Computed gap between filled and empty levels and maximum shift of a host atom for a set of point defects in crystals that contain carbon

The 12 point defects in crystals that contain carbon below are listed with their gap between filled and empty levels and maximum shift of a host atom, computed by PBE in VASP.

| crystal | crystal structure | defect | gap between filled and empty levels (eV) | max. shift of a host atom (Å) |
|---|---|---|---|---|
| GeSiC2 | R3m | Cu interstitial, cell of 29 atoms | 0.0 | 0.128 |
| TiSiC2 | R3m | C interstitial, cell of 29 atoms | 0.1 | 1.172 |
| Al4C3 | R-3m | Al vacancy (1-fold site), cell of 27 atoms | 0.0 | 0.302 |
| Si5SnC6 | P3m1 | C vacancy (site 3 of 6), cell of 35 atoms | 0.0 | 0.184 |
| CaMgC4 | Cm | C vacancy (site 4 of 4), cell of 23 atoms | 0.5 | 0.819 |
| ZrSi5C6 | R3 | Zr-on-Si antisite (site 3 of 3), cell of 24 atoms | 1.2 | 0.326 |
| SiC | P3m1 | Si vacancy (site 1 of 3), cell of 23 atoms | 0.3 | 0.283 |
| Cs2CdFeC6N6 | Fm-3m | C-on-N antisite, cell of 32 atoms | 0.0 | 0.188 |
| LiC | Immm | C interstitial, cell of 33 atoms | 1.5 | 0.999 |
| SiC4 | R3m | C vacancy (site 7 of 8), cell of 39 atoms | 0.0 | 0.118 |
| TiSi5C6 | P3m1 | Ti vacancy, cell of 47 atoms | 0.9 | 1.013 |
| Si7SnC8 | Pm | Si vacancy (site 5 of 7), cell of 31 atoms | 0.4 | 0.795 |

A larger gap between filled and empty levels mostly goes with a larger maximum shift of a host atom in these crystals. A deviation: the Zr-on-Si antisite in ZrSi5C6 has gap between filled and empty levels 1.2 eV and maximum shift of a host atom 0.326 Å, while the C interstitial in TiSiC2 has gap between filled and empty levels 0.1 eV and maximum shift of a host atom 1.172 Å. Although the gap between filled and empty levels of the Zr-on-Si antisite in ZrSi5C6 is larger, its maximum shift of a host atom is smaller.